### Density and formation energy of crystals that contain gold from calculation

In what follows, 14 crystals that contain gold are compared by their density and formation energy, all calculated with PBE in Quantum ESPRESSO 7.5.

| crystal | structure | density (g/cm³) | formation energy (eV/atom) |
|---|---|---|---|
| Cu2AuPt | F-43m | 14.6 | 0.011 |
| Cd2AgAuPb2 | F222 | 10.7 | -0.030 |
| InNiAuSn | P3m1 | 10.1 | -0.200 |
| Co2CuAuAs2 | P-4m2 | 10.0 | 0.185 |
| AuSnTeSe | R3m | 8.5 | -0.147 |
| AuSn4 | Ccce | 8.5 | -0.078 |
| ScAuGe | half-Heusler | 8.4 | -0.713 |
| LiAu2P2 | I4/mmm | 8.3 | -0.122 |
| Au4Br2N3Cl | C2 | 8.2 | 0.847 |
| Na3Au3Sb2 | R-3m | 7.3 | -0.368 |
| Zr2AuSbO6 | P4/mmm | 7.1 | -1.945 |
| AuSbSe2 | P3m1 | 6.5 | 0.023 |
| MnAl4Au | I422 | 6.1 | -0.161 |
| Rb4AuRhC4 | P-3m1 | 4.1 | 0.075 |

Within this set, knowing the formation energy gives no clear indication of the density. These calculations leave open whether all of the crystals can be made. Some of them exist only on paper.